## Maximum atomic spin moment, density, volume per atom and formation energy of crystals of space group Pmmm

The calculations cover 7 crystals of space group Pmmm. They were run with PBE in the unnamed code. The table collects the resulting maximum atomic spin moment, density, volume per atom and formation energy.

```
crystal	max. spin moment of an atom (μB)	density (g/cm³)	volume per atom (Å³)	formation energy (eV/atom)
VMnB4	1.7	5.35	7.71	-0.500
NbMnB4	2.1	6.15	8.59	-0.468
TaMnB4	2.2	9.00	8.59	-0.443
MnMoB4	2.2	6.47	8.30	-0.275
Fe6Co5Ni	2.8	8.27	11.52	-0.039
Fe2Ni5Pt	3.0	10.53	11.83	-0.123
Mn2AuPd	3.7	11.25	15.25	-0.181
```

The maximum atomic spin moment and the density tend to go together. A larger maximum atomic spin moment mostly comes with a higher density. Compare Fe6Co5Ni with TaMnB4. The maximum atomic spin moment of Fe6Co5Ni is larger, 2.8 μB against 2.2 μB. But the density of Fe6Co5Ni is lower, 8.27 g/cm³ against 9.00 g/cm³. The largest maximum atomic spin moment in the table is that of Mn2AuPd. The smallest is that of VMnB4.